Calculated electron affinity, minimum direct gap and ionisation energy of films with (100) faces that contain oxygen

For 11 films with (100) faces that contain oxygen, the electron affinity, minimum direct gap and ionisation energy given below were calculated with PBE using GPAW 26.7.0 with local orbitals.

```
crystal	crystal structure	film	electron affinity (eV)	minimum direct gap (eV)	ionisation energy (eV)
ZrO2(100)	P4_2/nmc	7.2 Å	2.779	3.39	6.118
ZnSnO3(100)	C2/m	10.4 Å	5.210	1.60	6.755
Al2O3(100)	C2/m	11.6 Å	2.804	4.35	7.052
Hf2SeO3(100)	–	10 Å, Se at the surface	5.027	0.36	5.314
HfO2(100)	–	10 Å, O at the surface	3.689	4.10	7.768
Bi2SeO2(100)	I4/mmm	3.9 Å	3.308	1.41	4.718
TiO2(100)	C2/m	11.7 Å	4.832	2.83	7.516
TiSiO4(100)	Pmn2_1	7.1 Å	4.450	1.41	5.855
MgSiO3(100)	C2/m	5.2 Å	3.746	2.64	6.353
SiO2(100)	rutile	12.7 Å	3.899	4.45	8.351
Hf2SO3(100)	–	10 Å, S at the surface	5.136	1.53	6.611
```

SiO2(100) shows the highest ionisation energy in the table (8.351 eV), while Bi2SeO2(100) shows the lowest ionisation energy (4.718 eV). In most pairs of crystals, the one whose ionisation energy is higher also has the larger minimum direct gap. ZnSnO3(100) has a higher ionisation energy than ZrO2(100) (6.755 eV against 6.118 eV), yet its minimum direct gap is smaller, at 1.60 eV against 3.39 eV.